# Band gap and ionisation energy of films with (010) faces: calculated values

This table gives calculated values of the band gap and ionisation energy for 12 films with (010) faces. The calculations used PBE+D3 and were carried out in SIESTA. Prior to these calculations, the structures were relaxed with PBEsol.

| crystal | crystal structure | film | band gap (eV) | ionisation energy (eV) |
|---|---|---|---|---|
| SbPO4(010) | P2_1/m | 10.9 Å | 3.5 | 6.8 |
| MgZn3SeS3(010) | Cm | 5.8 Å | 3.1 | 6.1 |
| LaBO3(010) | Pnma | 7.6 Å | 3.7 | 6.1 |
| Si2GeN4(010) | P2_1/m | 4.4 Å | 0.7 | 5.8 |
| Li2ZnGeO4(010) | C2/m | 7.3 Å | 2.4 | 5.8 |
| MgZn2Cd2Te5(010) | Imm2 | 4.5 Å | 2.4 | 5.3 |
| MgGeN2(010) | Pna2_1 | 13.3 Å | 2.3 | 5.3 |
| Ga5InP6(010) | Cm | 17.5 Å | 1.0 | 5.2 |
| Al2Ga3As5(010) | Cm | 8.1 Å | 1.1 | 5.0 |
| GaIn2As2P(010) | Imm2 | 8.3 Å | 1.0 | 4.8 |
| AlIn2SbAs2(010) | Imm2 | 4.3 Å | 1.1 | 4.6 |
| Al2GaInSb4(010) | Cm | 11.0 Å | 0.6 | 4.5 |

Among the crystals in the table, SbPO4(010) has the highest ionisation energy, at 6.8 eV, and Al2GaInSb4(010) has the lowest ionisation energy, at 4.5 eV. The band gap and the ionisation energy vary largely in the same direction: a larger band gap usually coincides with a higher ionisation energy. Al2Ga3As5(010) and Si2GeN4(010) do not follow the tendency. The band gap is 1.1 eV for Al2Ga3As5(010) and 0.7 eV for Si2GeN4(010), so larger for Al2Ga3As5(010), while the ionisation energy of Al2Ga3As5(010) (5.0 eV) is lower than that of Si2GeN4(010) (5.8 eV).